# Net spin moment per atom, volume per atom and formation energy results for crystals of four elements

For 10 crystals of four elements, the net spin moment per atom, volume per atom and formation energy were calculated at the PBE+U level in VASP. The results are tabulated below. Unlike the other columns, the mean atomic mass came directly from the composition.

| crystal | net moment per atom (μB) | mean atomic mass (u) | volume per atom (Å³) | formation energy (eV/atom) |
|---|---|---|---|---|
| V6Fe2NiO18 (P-1) | 0.4 | 28.3 | 11.8 | −2.14 |
| NaVGeO4 (Pnma) | 0.0 | 30.1 | 12.0 | −2.26 |
| Y3V2Sb3O14 (C2) | 0.0 | 43.5 | 12.7 | −2.74 |
| MnCuAgF6 (P4_2nm) | 0.3 | 37.8 | 13.4 | −2.10 |
| Mn3SnPbO9 (Cc) | 0.5 | 45.3 | 13.7 | −1.51 |
| VWBiO6 (C2/m) | 0.2 | 60.0 | 13.7 | −2.07 |
| CsRbNi2F8 (P4/nmm) | 0.0 | 40.6 | 15.7 | −2.35 |
| Cs2Ni3AgF12 (R-3m) | 0.2 | 43.2 | 16.1 | −2.25 |
| BaFeNO5 (Cm) | 0.6 | 35.9 | 16.6 | −1.72 |
| KBaFeO3 (Cmce) | 0.0 | 46.7 | 18.5 | −2.22 |

Crystals with a higher formation energy generally had a larger net spin moment per atom as well. VWBiO6 and V6Fe2NiO18 went against this trend. VWBiO6 had the higher formation energy of the two (−2.07 eV/atom against −2.14 eV/atom), yet its net spin moment per atom was smaller: 0.2 μB against 0.4 μB.